Crystals of three elements: mean nearest-neighbour distances

The following table gives the mean nearest-neighbour distances of 12 crystals of three elements. The values are results of PBEsol calculations carried out in GPAW 26.7.0. The column of mean atomic mass derives from the formula alone, not from the calculations.

```
crystal,mean nearest-neighbour distance (Å),mean atomic mass (u)
VMoGe4 (P2_1/m),2.56,72.9
InTlN2 (Cm),2.17,86.8
BiSbTe3 (Cc),2.93,142.7
Lu4PdGe8 (Pmm2),2.67,106.7
Co2NiPd (P4/mmm),2.48,70.7
Ca3AsN (Pnma),2.51,41.8
PdPt3Ge4 (Pm),2.49,122.8
Ga4SbAs3 (P6_3mc),2.49,78.2
Ni3Au3Sn2 (Amm2),2.67,125.6
Zr2N2O (I4/mmm),2.03,45.3
Ga2Cd3Pt3 (Pmm2),2.73,132.7
Nb2MoN3 (P-3m1),2.16,54.0
```

Sorting the table by mean nearest-neighbour distance shows the mean atomic mass increasing for the most part. An exception is Ca3AsN: its mean nearest-neighbour distance is larger than that of InTlN2 (2.51 Å against 2.17 Å), yet its mean atomic mass is lower (41.8 u against 86.8 u). The same holds for VMoGe4 relative to PdPt3Ge4. Its mean nearest-neighbour distance is larger (2.56 Å against 2.49 Å), while its mean atomic mass is lower (72.9 u against 122.8 u). Of the crystals in the table, BiSbTe3 has the largest mean nearest-neighbour distance, at 2.93 Å, and Zr2N2O the smallest, at 2.03 Å. For Ca3AsN and PdPt3Ge4 the mean nearest-neighbour distance is nearly equal (2.51 Å, 2.49 Å), while the mean atomic mass differs markedly (41.8 u, 122.8 u).